The table lists electron affinity, band gap and ionisation energy for 6 films that contain nitrogen, all computed with PBEsol+D3 in SIESTA. Relaxation was done separately, with PBE.

<table>
<tr><th>crystal</th><th>crystal structure</th><th>film</th><th>electron affinity (eV)</th><th>band gap (eV)</th><th>ionisation energy (eV)</th></tr>
<tr><td>InN(11-20)</td><td>wurtzite</td><td>7.2 Å</td><td>4.747</td><td>0.60</td><td>5.348</td></tr>
<tr><td>AlGa5N6(10-10)</td><td>P31m</td><td>14.4 Å</td><td>3.892</td><td>1.99</td><td>5.880</td></tr>
<tr><td>Sn3N4(0001)</td><td>P6_3/m</td><td>6.9 Å</td><td>5.495</td><td>0.19</td><td>5.685</td></tr>
<tr><td>Si3N4(0001)</td><td>P6_3/m</td><td>7.3 Å</td><td>4.024</td><td>1.70</td><td>5.728</td></tr>
<tr><td>AlN(110)</td><td>zinc blende</td><td>6.2 Å</td><td>3.330</td><td>2.46</td><td>5.795</td></tr>
<tr><td>InAlN2(11-20)</td><td>P3m1</td><td>6.7 Å</td><td>4.226</td><td>1.18</td><td>5.408</td></tr>
</table>

AlGa5N6(10-10) has the highest ionisation energy (5.880 eV), InN(11-20) the lowest (5.348 eV). Crystals with a higher ionisation energy mostly have a smaller electron affinity. AlGa5N6(10-10) and AlN(110) go against this: AlGa5N6(10-10) has the higher ionisation energy (5.880 eV vs 5.795 eV), yet its electron affinity is larger (3.892 eV vs 3.330 eV).